# Table of mean nearest-neighbour distance and band gap: crystals of space group P-4m2

We calculated the mean nearest-neighbour distance and band gap of 9 crystals of space group P-4m2 with OFR2, using VASP. The results are collected in the table.

| crystal | mean nearest-neighbour distance (Å) | band gap (eV) |
|---|---|---|
| AlB2N3 | 1.669 | 2.5 |
| Mg2TeSe | 2.628 | 2.3 |
| Nb2Co2SiGe | 2.425 | 1.0 |
| Cd2TeSe | 2.694 | 0.7 |
| Al3BP2N2 | 1.959 | 0.5 |
| Ga3BP2N2 | 1.993 | 0.3 |
| Si2GeC | 2.075 | 0.0 |
| In3BP2N2 | 2.131 | 0.0 |
| In3AgAs2Te2 | 2.682 | 0.0 |

Along Al3BP2N2 0.5 eV, Ga3BP2N2 0.3 eV, In3BP2N2 0.0 eV, where only one element moves down its group, the band gap falls step by step. In this table, the band gap and the mean nearest-neighbour distance show no clear relation.